## Mean nearest-neighbour distance and ionisation energy of selected single layers that contain sulfur

The table lists the mean nearest-neighbour distance and ionisation energy of 11 single layers that contain sulfur, calculated with PBEsol in SIESTA 5.4.2.

```
crystal      mean nearest-neighbour distance (Å)  ionisation energy (eV)
NiAsS3                                     2.304                   4.926
NbS2Br2                                    2.399                   5.538
Pt3TeSe3S2                                 2.474                   5.739
Mo2SeS3                                    2.421                   5.785
HfMoSnS6                                   2.461                   5.824
WMoS4                                      2.403                   5.865
Hf2SnSe3S3                                 2.585                   5.949
ZrHf2Ti2S10                                2.455                   6.011
HfSn2Se3S3                                 2.610                   6.125
HfSnSeS3                                   2.569                   6.289
HfSnS4                                     2.550                   6.442
```

Of all the entries, HfSn2Se3S3 has the largest mean nearest-neighbour distance, at 2.610 Å. The smallest is that of NiAsS3, at 2.304 Å. On the whole, the ionisation energy is higher where the mean nearest-neighbour distance is larger. Pt3TeSe3S2 and WMoS4 go against this: Pt3TeSe3S2 has the larger mean nearest-neighbour distance (2.474 Å against 2.403 Å), yet its ionisation energy is lower (5.739 eV against 5.865 eV).